**Electron affinity and band gap across films that contain magnesium**

The values in this table are electron affinity and band gap for 10 films that contain magnesium, calculated in GPAW at the WC level. All structures used here come from an earlier relaxation with PBEsol.

```
crystal            crystal structure                    film  electron affinity (eV)  band gap (eV)
MgZnTe2(11-20)                  P3m1                   4.4 Å                   2.838           3.02
MgS(001)                   rock salt                   7.8 Å                   2.760           2.81
MgZnSe2(11-20)                   R3m                   8.2 Å                   3.745           2.27
MgCdSe2(11-20)                   R3m                   6.4 Å                   3.828           2.00
MgCdSeS(11-20)                  P3m1                  16.7 Å                   4.229           1.96
Mg3HgTe2S2(11-20)               P3m1                   8.6 Å                   3.711           1.83
Mg2ZnHg2Te5(010)                  Cm                   9.0 Å                   3.876           1.46
MgZnO2(110)                        –  8 Å, Zn at the surface                   3.285           1.28
Mg3Te2S(11-20)                 P-3m1                   8.0 Å                   3.878           1.12
Mg2PbSe3(001)                      –  9 Å, Mg at the surface                   4.688           0.30
```

The largest band gap in the table belongs to MgZnTe2(11-20) (3.02 eV), and the smallest to Mg2PbSe3(001) (0.30 eV). If you compare band gaps and electron affinities, the crystals with the larger band gaps mostly have the smaller electron affinities. MgCdSe2(11-20) and MgZnO2(110) are a case where the trend breaks. Although MgCdSe2(11-20) has the larger band gap, at 2.00 eV versus 1.28 eV, its electron affinity is larger, at 3.828 eV versus 3.285 eV.